## A table of change in volume per atom and distance to the site's neighbours for point defects in crystals that contain ruthenium

Listed in the table are the change in volume per atom and distance to the site's neighbours of 10 point defects in crystals that contain ruthenium, computed with PBE using the VASP code.

```
crystal    crystal structure                                                             defect  change in volume (%)  mean distance to neighbours (Å)
TaRuN                 P4/nmm                                          O-doped, cell of 24 atoms                  0.33                           2.2879
LaRu2Si2              I4/mmm                                         Pt-doped, cell of 25 atoms                 -0.02                           2.4620
CoRu2Mo               P4/mmm                                                             25% Ti                 -0.11                           2.6766
TiRu               CsCl type                                                            12.5% W                  0.31                           2.6781
Al2NiAgRu               I4mm                                         Pd-doped, cell of 25 atoms                  0.64                           2.7243
RhRu5                   Pmm2                                                             25% Ag                  0.92                           2.7288
RuSbAs                Pmn2_1  Pb-doped, −1% biaxial strain in the (010) plane, cell of 24 atoms                  1.18                           2.7321
Al3Ru2                I4/mmm                                                           6.67% Ga                  0.12                           2.7949
RuSi                   P2_13                                         Sb-doped, cell of 32 atoms                  2.36                           2.8214
LaRu3B2               P6/mmm                                                              25% Y                 -0.83                           3.1683
```

Of all the crystals in the table, LaRu3B2 with 25% Y has the largest distance to the site's neighbours, at 3.1683 Å, and O-doped TaRuN the smallest distance to the site's neighbours, at 2.2879 Å. If you compare the change in volume per atom with the distance to the site's neighbours crystal by crystal, no clear trend appears. Although the distance to the site's neighbours is almost equal for Al3Ru2 with 6.67% Ga (2.7949 Å) and Sb-doped RuSi (2.8214 Å), their change in volume per atom differs clearly, 0.12 % against 2.36 %.